**Survey of density, volume per atom and formation energy across crystals of three elements**

The following 8 crystals of three elements were calculated with SevenNet-l3i5. The program was SevenNet 0.13.0. The table shows their density, volume per atom and formation energy. The mean atomic mass depends only on the formula. It is therefore not an outcome of the calculations.

\begin{tabular}{lrrrrr}
\hline
crystal & structure & density (g/cm³) & volume per atom (Å³) & mean atomic mass (u) & formation energy (eV/atom) \\
\hline
MnCoNi6 & Pmm2 & 8.831 & 10.954 & 58.3 & -0.03 \\
HfNb3N4 & Pm-3m & 9.522 & 11.188 & 64.2 & -1.15 \\
KScO2 & R-3m & 3.421 & 14.083 & 29.0 & -2.77 \\
MoSiGe & F222 & 7.433 & 14.646 & 65.6 & -0.27 \\
Sc3InN & Pm-3m & 4.886 & 17.925 & 52.7 & -1.16 \\
Zr2SiGe & P2\_1/m & 6.383 & 18.418 & 70.8 & -0.88 \\
In3Ni2Au & Cccm & 9.367 & 19.466 & 109.8 & -0.16 \\
InCuTe2 & R-3m & 7.083 & 25.412 & 108.4 & -0.12 \\
\hline
\end{tabular}

Crystals with a higher mean atomic mass tend to have a larger volume per atom as well. The rule is not strict. Compare MnCoNi6 and KScO2. The mean atomic mass of MnCoNi6 is higher, at 58.3 u against 29.0 u. Yet its volume per atom is smaller: 10.954 Å³ against 14.083 Å³. The volume per atom reaches its maximum for InCuTe2 and its minimum for MnCoNi6. The two values are 25.412 Å³ and 10.954 Å³.